**Surface energy, mean nearest-neighbour distance and density of states near the Fermi level in films with (100) faces that contain nitrogen**

Using Quantum ESPRESSO 7.5 and PBEsol, I worked out the surface energy, mean nearest-neighbour distance and density of states near the Fermi level of 7 films with (100) faces that contain nitrogen. The results are gathered in the table.

```
crystal         crystal structure    film  surface energy (J/m²)  mean nearest-neighbour distance (Å)  DOS within 0.2 eV of the Fermi level (states/eV per atom)
Zr2CN(100)                 P4/nmm   4.9 Å                   3.38                               2.2385                                                        0.6
Ta3WN4(100)                  Imm2   4.4 Å                   3.22                               2.0899                                                        0.8
Ta2W2CN3(100)                Imm2   4.4 Å                   3.38                               2.0676                                                        0.7
Nb4V2C3N3(100)               C2/m  13.7 Å                   2.60                               2.0594                                                        0.5
Ti4CN(100)                  I-4m2   6.2 Å                   2.07                               2.0324                                                        0.7
NbCrN(100)                 P4/nmm   6.0 Å                   3.35                               1.9883                                                        0.8
MgGaN(100)                 P4/nmm   4.8 Å                   1.58                               1.9157                                                        0.1
```

The mean nearest-neighbour distances range from 1.9157 Å for MgGaN(100) up to 2.2385 Å for Zr2CN(100). The surface energy and the mean nearest-neighbour distance largely move in step: the higher the one, the larger the other, as a rule. The tendency does not hold for NbCrN(100) compared with Nb4V2C3N3(100). Although the surface energy of NbCrN(100) is higher (3.35 J/m² against 2.60 J/m²), its mean nearest-neighbour distance, 1.9883 Å, is smaller than the 2.0594 Å of Nb4V2C3N3(100).